# Table of crystals that contain scandium with formation energy and density

This table holds formation energy and density of 12 crystals that contain scandium. None of it is measured. I calculated everything with r2SCAN in VASP 6.6.1.

```
crystal       structure  formation energy (eV/atom)  density (g/cm³)
Y2ScIn3N6            C2                      -0.995             6.85
Sc3In2N5           Immm                      -1.282             6.03
LaLuSc2O6         P-3m1                      -3.786             5.87
Y2Sc2AlInSb6       P2/m                      -0.704             5.75
Ba2ScZrO6         Fm-3m                      -3.370             5.68
La2YSc3O9          P3m1                      -3.665             5.40
Y2ScN3             Immm                      -2.038             5.38
NaScHfTiO6        F-43m                      -3.040             5.36
Sc2GaN3        P6_3/mmc                      -1.464             4.39
Sc3AlN4          P2_1/m                      -1.957             4.23
Sc3AlC            Pm-3m                      -0.727             3.15
CsNa2ScF6          I4/m                      -3.340             3.04
```

Y2ScIn3N6 has the highest density in the table, 6.85 g/cm³. CsNa2ScF6 has the lowest, 3.04 g/cm³. There is no obvious link between the formation energy and the density in these data. Compare Ba2ScZrO6 and CsNa2ScF6: formation energy -3.370 eV/atom and -3.340 eV/atom, nearly equal. Density 5.68 g/cm³ and 3.04 g/cm³, clearly apart. Averaged over the 3 crystals that contain indium, the density is 6.21 g/cm³. For the others it is 4.72 g/cm³.